**Crystals of space group Fmmm that contain tungsten, lattice parameter a and density of states near the Fermi level**

The table lists lattice parameter a and density of states near the Fermi level for 9 crystals of space group Fmmm that contain tungsten, all calculated with PBEsol in Quantum ESPRESSO 7.5.

<table>
<tr><th>crystal</th><th>a (Å)</th><th>DOS within 0.2 eV of the Fermi level (states/eV per atom)</th></tr>
<tr><td>Re2W</td><td>3.11</td><td>0.896</td></tr>
<tr><td>ReW2</td><td>3.13</td><td>0.755</td></tr>
<tr><td>TiW4</td><td>3.14</td><td>0.678</td></tr>
<tr><td>Ta2W3</td><td>3.18</td><td>0.562</td></tr>
<tr><td>TaW2</td><td>3.18</td><td>0.443</td></tr>
<tr><td>NbW2</td><td>3.18</td><td>0.443</td></tr>
<tr><td>Nb2W3</td><td>3.19</td><td>0.499</td></tr>
<tr><td>Ta2W</td><td>3.22</td><td>0.918</td></tr>
<tr><td>Ta6W</td><td>3.25</td><td>1.156</td></tr>
</table>

In this table the lattice parameter a and the density of states near the Fermi level show no clear relation.